Listed below are 12 crystals of space group I4/mmm with their degree of spin polarisation near the Fermi level, density of states near the Fermi level and maximum atomic spin moment, as computed with LAK in VASP. The crystal structures were relaxed beforehand with PBE, a different method from the one used for these values.

```
crystal     degree of spin polarisation (%)  DOS within 0.2 eV of the Fermi level (states/eV per atom)  max. spin moment of an atom (μB)
MnNi4                                  63.6                                                       0.75                               3.7
Al2Co2Ag                               49.9                                                       0.53                               1.6
Sc2MnS4Cl2                             98.8                                                       0.58                               3.7
FeNi2                                  57.5                                                       0.63                               3.0
MnPt4                                  42.2                                                       0.94                               4.0
NdNi2Ge2                               30.1                                                       0.85                               2.9
Pr2CuO4                                80.8                                                       0.39                               1.7
MnPd3                                  52.5                                                       0.60                               4.2
VPd3                                   42.9                                                       0.78                               1.7
TiAl2Co2                               39.5                                                       0.74                               1.8
MnFe4                                  54.8                                                       0.63                               3.1
Sr2RuO4                                98.6                                                       0.18                               1.4
```

The table shows a tendency for the density of states near the Fermi level and the degree of spin polarisation near the Fermi level to vary in opposite directions. MnNi4 and Al2Co2Ag are one exception. MnNi4 has the higher density of states near the Fermi level of the two, 0.75 states/eV per atom compared with 0.53 states/eV per atom, while its degree of spin polarisation near the Fermi level, 63.6 %, is higher than that of Al2Co2Ag, 49.9 %. Sc2MnS4Cl2 and Pr2CuO4 also run counter to the tendency. Although Sc2MnS4Cl2 has the higher density of states near the Fermi level, at 0.58 states/eV per atom compared with 0.39 states/eV per atom, its degree of spin polarisation near the Fermi level of 98.8 % is higher than the 80.8 % of Pr2CuO4.